### Point defects in crystals that contain hafnium: calculated maximum atomic spin moment, defect formation energy and maximum shift of a host atom

The table lists the maximum atomic spin moment, defect formation energy and maximum shift of a host atom of 8 point defects in crystals that contain hafnium. We calculate all values with PBE in Quantum ESPRESSO 7.5.

```
crystal    crystal structure                                      defect  max. spin moment of an atom (μB)  defect formation energy (eV)  max. shift of a host atom (Å)
ZrHfSi2O8              I-4m2  Si vacancy (site 2 of 2), cell of 35 atoms                              0.77                          14.8                          0.108
HfVO4                   Cmmm          Hf-on-V antisite, cell of 24 atoms                              1.00                          -3.6                          0.112
Hf2TiVO8                P2/m          V-on-Hf antisite, cell of 24 atoms                              0.77                           3.6                          0.200
HfO2                P4_2/nmc                Hf vacancy, cell of 23 atoms                              0.64                          16.1                          0.210
Zr2HfTiO8                I-4           Cu interstitial, cell of 25 atoms                              0.32                           4.4                          0.267
Zr3HfO8                 Pmm2           Cu interstitial, cell of 25 atoms                              0.07                           5.3                          0.275
ZrHf3O8                I-42m           Cu interstitial, cell of 25 atoms                              0.10                           5.5                          0.287
Na3HfF8                 Cmcm            H interstitial, cell of 25 atoms                              0.31                          -3.8                          0.526
```

The maximum atomic spin moment ranges from 0.07 μB for the Cu interstitial in Zr3HfO8 to 1.00 μB for the Hf-on-V antisite in HfVO4. The maximum shift of a host atom and the maximum atomic spin moment run in opposite directions: where the maximum shift of a host atom is larger, the maximum atomic spin moment is usually smaller. Compared with the Cu interstitial in Zr3HfO8, the H interstitial in Na3HfF8 has a larger maximum shift of a host atom (0.526 Å against 0.275 Å), yet a larger maximum atomic spin moment (0.31 μB against 0.07 μB), contrary to the trend. The 4 crystals that contain zirconium have a mean maximum atomic spin moment of 0.32 μB, and the remaining ones a mean maximum atomic spin moment of 0.68 μB. The defects here are neutral. Their energies assume that atoms are exchanged with the pure elements.